## Band gap, ionisation energy and electron affinity of films that contain phosphorus

I used the unnamed code with r2SCAN to calculate the band gap, ionisation energy and electron affinity of 12 films that contain phosphorus, and the table lists the results. I took the structures from an earlier relaxation with PBEsol.

```
crystal            crystal structure    film  band gap (eV)  ionisation energy (eV)  electron affinity (eV)
Li3PS4(100)                    I-42m  11.1 Å            2.6                    5.96                     3.3
Al2InAsP2(11-20)                P3m1   4.0 Å            2.3                    5.94                     3.6
Ga5AsP4(11-20)                   R3m   3.9 Å            2.0                    5.72                     3.7
AlGa4P2N3(11-20)                 R3m   6.8 Å            1.6                    5.48                     3.8
Al5As2P3(100)                   Imm2   7.9 Å            1.6                    5.89                     4.3
AlIn4Sb2P3(11-20)                R3m   8.6 Å            1.3                    5.20                     3.9
In5Sb2P3(100)                  I-4m2   4.3 Å            1.3                    4.95                     3.6
Ga5InP6(010)                      Cm  17.5 Å            1.3                    5.54                     4.3
Ga2AsP(110)                    I-42d  17.7 Å            1.2                    5.33                     4.1
Zr4P4C(100)                   I4/mmm   4.6 Å            0.7                    4.32                     3.6
Ga4SbAsP2(11-20)                 R3m   6.0 Å            0.4                    5.26                     4.9
In5Bi2P3(100)                  I-4m2   8.8 Å            0.4                    4.45                     4.1
```

AlIn4Sb2P3(11-20) and Ga4SbAsP2(11-20) have nearly the same ionisation energy (5.20 eV and 5.26 eV), yet their band gaps differ clearly: 1.3 eV against 0.4 eV. A higher ionisation energy usually goes together with a larger band gap in this table. Compared with AlIn4Sb2P3(11-20), Ga2AsP(110) has a higher ionisation energy, 5.33 eV against 5.20 eV. Its band gap, however, is smaller: 1.2 eV for Ga2AsP(110) and 1.3 eV for AlIn4Sb2P3(11-20).